Computed refractive index at 589 nm, onset of strong absorption and median optical transition energy for crystals that contain silicon

The table below gives refractive index at 589 nm, onset of strong absorption and median optical transition energy for 6 crystals that contain silicon. All values were obtained from r2SCAN+D3(BJ) calculations carried out in VASP.

| crystal | structure | refractive index at 589 nm | onset of absorption above 10 per μm (eV) | median optical transition energy (eV) |
|---|---|---|---|---|
| SiSbTe3 | R-3 | 4.56 | 1.38 | 2.682 |
| Si2Sb2Te3S3 | P1 | 4.46 | 1.69 | 3.209 |
| SiSbTe2S | P1 | 4.40 | 1.56 | 2.986 |
| Si2Sb2TeS5 | P1 | 4.14 | 1.91 | 3.794 |
| SiS2 | CdI2 type | 2.82 | 4.10 | 6.906 |
| SiO2 | CdI2 type | 1.70 | 8.70 | 15.329 |

A higher median optical transition energy is mostly accompanied by a lower refractive index at 589 nm in this set, though not in every case. Compared with SiSbTe2S, Si2Sb2Te3S3 has a higher median optical transition energy (3.209 eV versus 2.986 eV) but a refractive index at 589 nm that is higher (4.46 versus 4.40), contrary to the general tendency. The refractive index at 589 nm ranges from 1.70 for SiO2 to 4.56 for SiSbTe3.